# Volume per atom and density in crystals that contain phosphorus

Using VASP and the PBE+D3(BJ) method, we computed the volume per atom and density for 10 crystals that contain phosphorus, and the table gathers them in one place. Unlike the other columns, the mean atomic mass requires no calculation of the crystal. The formula alone fixes it.

```
crystal            volume per atom (Å³)  mean atomic mass (u)  density (g/cm³)
InP (zinc blende)                  25.6                 72.90              4.7
KP2 (CdI2 type)                    23.3                 33.68              2.4
NaP6 (P6/mmm)                      21.3                 29.83              2.3
AlP (wurtzite)                     20.2                 28.98              2.4
GaP (wurtzite)                     20.2                 50.35              4.1
PtP (wurtzite)                     18.5                113.03             10.1
Zn3Ge2P6 (R-3m)                    18.0                 47.93              4.4
P2Se2O (P-6m2)                     17.1                 47.18              4.6
P2Se2O (I4/mmm)                    16.9                 47.18              4.6
P2CO3 (P6/mmm)                     10.8                 20.33              3.1
```

Of all the crystals in the table, PtP has the highest density, at 10.1 g/cm³, and NaP6 has the lowest, at 2.3 g/cm³. The mean atomic mass and the density are broadly linked, in that crystals with a higher mean atomic mass mostly show a higher density.

Compare GaP and P2Se2O (P-6m2): the mean atomic mass is higher for GaP (50.35 u, against 47.18 u), while the density is lower (4.1 g/cm³, against 4.6 g/cm³). At first it may seem odd that GaP is less dense than P2Se2O (P-6m2) while having the heavier atoms. The reason is that each atom takes up more room, 20.2 Å³ compared with 17.1 Å³, and that more than offsets the extra mass.